The data cover 11 films with (110) faces that contain selenium. Their mean nearest-neighbour distance and electron affinity were computed in the unnamed code at the PBE level.

| crystal | crystal structure | film | mean nearest-neighbour distance (Å) | electron affinity (eV) |
|---|---|---|---|---|
| Rb2Se(110) | antifluorite | 5.7 Å | 3.3597 | 1.593 |
| MgSe(110) | rock salt | 9.7 Å | 2.6572 | 4.060 |
| Sn4PbTe4Se(110) | I4mm | 12.8 Å | 2.9667 | 3.695 |
| NaLuSeS(110) | I4_1md | 11.9 Å | 2.6709 | 2.768 |
| ZnSe(110) | zinc blende | 14.2 Å | 2.4483 | 4.101 |
| PbSe(110) | rock salt | 8.8 Å | 2.8812 | 3.557 |
| Cd2TeSe(110) | – | 9 Å, Te at the surface | 2.6701 | 4.022 |
| InAgSe2(110) | I-42d | 13.1 Å | 2.6100 | 4.788 |
| HfPtSe2S2(110) | Imm2 | 15.8 Å | 2.4677 | 5.316 |
| CdSe(110) | – | 9 Å, Se at the surface | 2.6251 | 4.371 |
| HgSe(110) | zinc blende | 11.1 Å | 2.6570 | 4.995 |

As a rule, a larger electron affinity comes with a smaller mean nearest-neighbour distance. The trend is clear but not strict. Against the trend, the mean nearest-neighbour distance of HgSe(110) is larger than that of ZnSe(110), at 2.6570 Å against 2.4483 Å. This holds although the electron affinity of HgSe(110) is larger, at 4.995 eV against 4.101 eV. The electron affinity ranges from 1.593 eV for Rb2Se(110) to 5.316 eV for HfPtSe2S2(110).